VASP calculations with PBE gave the Debye temperature, longitudinal speed of sound and minimum optical phonon frequency of the 6 crystals of space group P2 that contain oxygen tabulated below.

<table>
<tr><th>crystal</th><th>elastic Debye temperature (K)</th><th>longitudinal speed of sound (km/s)</th><th>min. optical phonon at Γ (cm⁻¹)</th></tr>
<tr><td>Zr3HfO8</td><td>472.4</td><td>6.38</td><td>117.72</td></tr>
<tr><td>MgZnW2O8</td><td>406.5</td><td>5.39</td><td>87.35</td></tr>
<tr><td>SiGe2SnO8</td><td>671.4</td><td>7.82</td><td>156.77</td></tr>
<tr><td>SnSiO4</td><td>287.8</td><td>3.63</td><td>41.85</td></tr>
<tr><td>SiGe2PbO8</td><td>518.8</td><td>6.46</td><td>118.16</td></tr>
<tr><td>HfSiGe2O8</td><td>553.1</td><td>6.98</td><td>115.19</td></tr>
</table>

Of these crystals, SiGe2SnO8 has the highest minimum optical phonon frequency, at 156.77 cm⁻¹, and SnSiO4 the lowest minimum optical phonon frequency, at 41.85 cm⁻¹. Where the minimum optical phonon frequency is higher, the longitudinal speed of sound is mostly higher as well. Zr3HfO8 is an exception: its minimum optical phonon frequency is higher than that of HfSiGe2O8 (117.72 cm⁻¹ against 115.19 cm⁻¹), yet its longitudinal speed of sound is lower (6.38 km/s against 6.98 km/s). Crystals that contain germanium (3 in the table) average 130.04 cm⁻¹ in minimum optical phonon frequency, the remaining ones 82.31 cm⁻¹.